The Fermi velocities of crystals of space group R-3m

For 10 crystals of space group R-3m, the table gives the Fermi velocities. These are calculated values, obtained with rev-vdW-DF2 in VASP 6.6.1. The crystal structures were relaxed beforehand with PBE. The mean atomic mass is included for reference and follows from the formula, not from any calculation.

```
crystal  mean atomic mass (u)  mean Fermi velocity (×10⁵ m/s)
Hg2SeS                 128.05                           5.033
Ba2N                    96.22                           2.809
In2SbP                  95.59                           7.677
TaMoN2                  76.23                           5.513
Sr2N                    63.08                           4.522
RuMoN2                  56.26                           4.479
NbMoN2                  54.22                           5.299
TiMoN2                  42.96                           5.084
Ti2N                    36.58                           2.895
Ca2N                    31.39                           4.524
```

Sorting the crystals by Fermi velocity does not put them in any recognizable order of mean atomic mass. In this table, In2SbP has the highest Fermi velocity, at 7.677 ×10⁵ m/s, and Ba2N the lowest, at 2.809 ×10⁵ m/s. Along Ca2N 4.524 ×10⁵ m/s, Sr2N 4.522 ×10⁵ m/s, Ba2N 2.809 ×10⁵ m/s, where one element moves down its group and the rest stays the same, the Fermi velocity goes down at every step. The crystals Hg2SeS and TiMoN2 have nearly the same Fermi velocity, 5.033 ×10⁵ m/s and 5.084 ×10⁵ m/s, but clearly different values of mean atomic mass, 128.05 u and 42.96 u.